Table: lattice parameter a and band gap for crystals of space group Imm2 that contain arsenic

In this table you will find 13 crystals of space group Imm2 that contain arsenic. I computed their lattice parameter a and band gap with PBEsol, running ABINIT. One column differs from the others: the mean atomic mass is given by the formula, not by the calculations.

| crystal | mean atomic mass (u) | a (Å) | band gap (eV) |
|---|---|---|---|
| Ga3Bi2As | 117.0 | 4.31 | 0.00 |
| Ga3Sb2As | 87.9 | 4.22 | 0.00 |
| In3AsPN | 77.4 | 4.01 | 0.00 |
| AlGaInAs3 | 72.7 | 4.10 | 0.44 |
| Al3In2As5 | 68.5 | 4.13 | 0.68 |
| Al3Ga2As5 | 59.5 | 4.02 | 1.23 |
| Al2GaAs3 | 58.1 | 4.02 | 1.34 |
| AlGa2As2P | 57.9 | 3.96 | 1.11 |
| Ga3AsPN | 54.8 | 3.70 | 0.00 |
| Ga5AsP4 | 54.7 | 3.88 | 1.32 |
| Al2InAsP2 | 50.9 | 4.00 | 1.14 |
| Al3AsPN | 33.5 | 3.69 | 0.42 |
| Al5AsP4 | 33.4 | 3.90 | 1.30 |

Of the crystals in the table, Ga3Bi2As has the largest lattice parameter a (4.31 Å) and Al3AsPN the smallest (3.69 Å). As a rough rule, the larger the lattice parameter a, the higher the mean atomic mass, with some exceptions. Not every pair fits. For Al3In2As5 and In3AsPN the lattice parameter a is 4.13 Å and 4.01 Å, the mean atomic mass 68.5 u and 77.4 u, so Al3In2As5 has the lower mean atomic mass in spite of its larger lattice parameter a. Likewise, Al2InAsP2 has a larger lattice parameter a than Ga3AsPN, at 4.00 Å compared with 3.70 Å, while its mean atomic mass, 50.9 u, is lower than that of Ga3AsPN, which is 54.8 u. Consider Al3AsPN 3.69 Å, Ga3AsPN 3.70 Å, In3AsPN 4.01 Å. Each step replaces an element by the next one down the same group, and each step raises the lattice parameter a.